## Results for crystals of space group R3m: mean nearest-neighbour distance and Fermi velocity

We calculated mean nearest-neighbour distance and Fermi velocity for 8 crystals of space group R3m. The runs used r2SCAN+rVV10 in VASP. Results are in the table. Note on the mass column: it is taken from the formula and was not calculated.

```
crystal  mean atomic mass (u)  mean nearest-neighbour distance (Å)  mean Fermi velocity (×10⁵ m/s)
PdPtTe2                139.18                               2.6065                            8.01
PdPtSe2                114.86                               2.4418                            6.60
TaSe2                  112.96                               2.5972                            2.76
ReSeS                   99.08                               2.4322                            2.38
PdPtS2                  91.41                               2.3145                            6.04
HfSiSnC                 84.32                               2.2067                            3.62
TiWC                    81.24                               2.1041                            2.65
SnGeSiC                 57.86                               2.1297                            8.89
```

The Fermi velocity ranges from 2.38 ×10⁵ m/s for ReSeS to 8.89 ×10⁵ m/s for SnGeSiC. The Fermi velocity does not follow the mean nearest-neighbour distance in any clear way in this set.